# Calculated density of states near the Fermi level, distance to the site's neighbours and change in volume per atom of point defects in crystals that contain zirconium

Using PBEsol in the unnamed code, we calculate the density of states near the Fermi level, distance to the site's neighbours and change in volume per atom for each of 12 point defects in crystals that contain zirconium. The table shows the values.

| crystal | crystal structure | defect | DOS within 0.4 eV of the Fermi level (states/eV per atom) | mean distance to neighbours (Å) | change in volume (%) |
|---|---|---|---|---|---|
| YZrHf2 | Pmm2 | 6.25% W | 0.99 | 3.16 | -1.157 |
| Zr6In2Co | P-62m | 16.7% Mg | 1.13 | 3.09 | -0.231 |
| ZrOs2 | P6_3/mmc | Sc-doped, cell of 36 atoms | 0.90 | 3.07 | -0.093 |
| Zr3Mn2Ga6 | Pmmn | 4.17% Ge | 0.52 | 2.72 | -0.072 |
| Zr2HfTiSi4 | Pm | 12.5% Ta | 0.34 | 2.70 | -1.030 |
| ZrTi3Si8 | Amm2 | As-doped, cell of 36 atoms | 0.33 | 2.64 | 0.512 |
| Zr2CN | R-3m | Se-doped, cell of 28 atoms | 0.27 | 2.53 | 4.403 |
| ZrHf2NbN4 | Cmmm | Cl-doped, cell of 32 atoms | 0.34 | 2.48 | 3.021 |
| Zr3HfCN3 | Amm2 | Pb-doped, cell of 32 atoms | 0.28 | 2.46 | 2.689 |
| Zr2HfN3 | C2/m | 16.7% O | 0.34 | 2.34 | 0.251 |
| ZrHf2Ta3N6 | P3m1 | O-doped, cell of 48 atoms | 0.30 | 2.26 | 0.133 |
| ZrHfTi4N6 | C2/m | 16.7% C | 0.35 | 2.18 | 1.228 |

Zr6In2Co with 16.7% Mg has the highest density of states near the Fermi level in the table, 1.13 states/eV per atom, and Se-doped Zr2CN has the lowest density of states near the Fermi level, 0.27 states/eV per atom. The change in volume per atom tends to fall as the density of states near the Fermi level rises: where the density of states near the Fermi level is higher, the change in volume per atom is mostly smaller. Zr3Mn2Ga6 with 4.17% Ge and Zr2HfTiSi4 with 12.5% Ta go against this tendency: Zr3Mn2Ga6 with 4.17% Ge has the higher density of states near the Fermi level (0.52 states/eV per atom against 0.34 states/eV per atom), yet its change in volume per atom is larger, -0.072 % against -1.030 %. A second exception involves Cl-doped ZrHf2NbN4 and O-doped ZrHf2Ta3N6: Cl-doped ZrHf2NbN4 has the higher density of states near the Fermi level (0.34 states/eV per atom against 0.30 states/eV per atom), yet its change in volume per atom is larger than that of O-doped ZrHf2Ta3N6 (3.021 % against 0.133 %). We split the table into the 6 crystals that contain nitrogen and the others. The mean density of states near the Fermi level is 0.31 states/eV per atom for the first group and 0.70 states/eV per atom for the second.